**Films with (001) faces that contain antimony: calculated net spin moment per atom and work function**

The table below lists the net spin moment per atom and work function of 6 films with (001) faces that contain antimony, which I calculated with PBE in the unnamed code.

| crystal | crystal structure | film | net moment per atom (μB) | work function (eV) |
|---|---|---|---|---|
| Cr2Fe3Sb10(001) | – | 8 Å, Cr at the surface | 0.7 | 4.059 |
| Mn2AlSb(001) | P2_1 | 14.8 Å | 1.3 | 4.144 |
| MnCrAlSb(001) | P2_1 | 9.9 Å | 1.2 | 4.166 |
| FeSb2(001) | Pnnm | 8.3 Å | 0.6 | 4.288 |
| Fe3Co2Sb10(001) | – | 8 Å, Co at the surface | 0.3 | 4.357 |
| Fe3Ni2Sb10(001) | – | 8 Å, Ni at the surface | 0.2 | 4.412 |

The data show an inverse link between work function and net spin moment per atom, although some crystals may not follow it. Not every crystal fits. Compared with Cr2Fe3Sb10(001), Mn2AlSb(001) has a larger work function (4.144 eV versus 4.059 eV) but a larger net spin moment per atom (1.3 μB versus 0.7 μB). Of all entries, Fe3Ni2Sb10(001) shows the largest work function (4.412 eV), while Cr2Fe3Sb10(001) shows the smallest work function (4.059 eV).